# The mean nearest-neighbour distance and minimum direct gap of crystals of space group P4/mmm

In the following table I have gathered the mean nearest-neighbour distance and minimum direct gap of 7 crystals of space group P4/mmm, which were obtained from PBEsol+U calculations carried out in SIESTA. The mean atomic mass is included for comparison, and it is obtained from the chemical formula rather than from the calculations.

```
crystal    mean atomic mass (u)  mean nearest-neighbour distance (Å)  minimum direct gap (eV)
LaTi2AgO6                  43.9                               2.0923                     2.53
Ba2HfTiO6                  59.7                               2.1810                     2.42
BaCaTi2O6                  36.9                               2.1111                     2.34
BaSrTi2O6                  41.7                               2.1429                     2.20
CaTi2SnO6                  35.1                               2.0999                     2.04
Ba2TiSnO6                  53.7                               2.1763                     1.94
BaTiSO2                    49.9                               2.2907                     1.22
```

The mean nearest-neighbour distance and the mean atomic mass appear to be linked, since a larger mean nearest-neighbour distance generally comes with a higher mean atomic mass in this set. Not all crystals fit this pattern, as the case of BaCaTi2O6 and LaTi2AgO6 shows: the mean nearest-neighbour distance of BaCaTi2O6 is larger (2.1111 Å against 2.0923 Å), while its mean atomic mass is lower (36.9 u against 43.9 u). The mean nearest-neighbour distance ranges from 2.0923 Å for LaTi2AgO6, which has the smallest mean nearest-neighbour distance, up to 2.2907 Å for BaTiSO2, which has the largest mean nearest-neighbour distance.